For 10 crystals of four elements, the mean nearest-neighbour distance, band gap and density were calculated with AM05 using VASP, and the values are given below. The mean atomic mass in the table is not a result of the calculations but follows from the formula.

| crystal | structure | mean atomic mass (u) | mean nearest-neighbour distance (Å) | band gap (eV) | density (g/cm³) |
|---|---|---|---|---|---|
| Al3BP2N2 | P-4m2 | 22.71 | 1.95 | 0.23 | 2.9 |
| Ga2SiGeO7 | Cm | 32.01 | 1.72 | 2.82 | 4.8 |
| K2Zn2CO | P-6m2 | 39.49 | 2.38 | 0.00 | 3.5 |
| LiZr2SbO6 | P4/mmm | 40.71 | 2.20 | 1.54 | 5.0 |
| Al3NiCuRu | Amm2 | 50.71 | 2.52 | 0.00 | 6.7 |
| TiSn3Se2S6 | Cm | 62.86 | 2.50 | 0.24 | 4.4 |
| MnAlNiSn | F-43m | 64.83 | 2.69 | 0.00 | 7.2 |
| NbMoSi2Ge2 | Cm | 65.05 | 2.65 | 0.00 | 7.4 |
| NbGaPb2O6 | Amm2 | 67.30 | 2.03 | 2.14 | 8.8 |
| Sr2NiCuAs2 | P-6m2 | 74.55 | 2.65 | 0.00 | 5.8 |

Crystals with a larger band gap tend to have a smaller mean nearest-neighbour distance. An exception is found in LiZr2SbO6 and Al3BP2N2: the band gap of LiZr2SbO6 is larger (1.54 eV against 0.23 eV), yet its mean nearest-neighbour distance is larger (2.20 Å against 1.95 Å). The 4 crystals that contain oxygen have a mean band gap of 1.62 eV. For the others, the mean is 0.08 eV.